What follows are the calculated density, volume per atom and density of states near the Fermi level of 9 crystals of space group I4/mmm. The method was vdW-DF3-opt2, and the program was Quantum ESPRESSO. No calculation was needed for the mean atomic mass. The chemical formula fixes it.

```
crystal   density (g/cm³)  volume per atom (Å³)  mean atomic mass (u)  DOS within 0.2 eV of the Fermi level (states/eV per atom)
CuAuSn             11.489                18.271                126.41                                                      0.302
InAuSn             10.209                23.340                143.50                                                      0.446
TaAl3               6.842                15.890                 65.47                                                      0.169
Sr2WO4              7.109                14.117                 60.44                                                      0.333
AlCd2Cu5            8.474                13.951                 71.19                                                      0.236
CoGe2               8.179                13.819                 68.06                                                      0.581
AgAu3              16.764                17.304                174.69                                                      0.277
AgPd3              11.523                15.388                106.78                                                      1.413
AlCu5Hg2           10.895                14.210                 93.24                                                      0.250
```

There is a clear tendency here. The mean atomic mass is usually higher when the volume per atom is larger. Compare TaAl3 with AlCd2Cu5. The volume per atom is 15.890 Å³ for TaAl3 and 13.951 Å³ for AlCd2Cu5. The mean atomic mass is 65.47 u for TaAl3 and 71.19 u for AlCd2Cu5. So TaAl3 has the larger volume per atom but the lower mean atomic mass. Among the crystals, 3 contain gold. Their mean volume per atom is 19.638 Å³, compared with 14.562 Å³ for the others.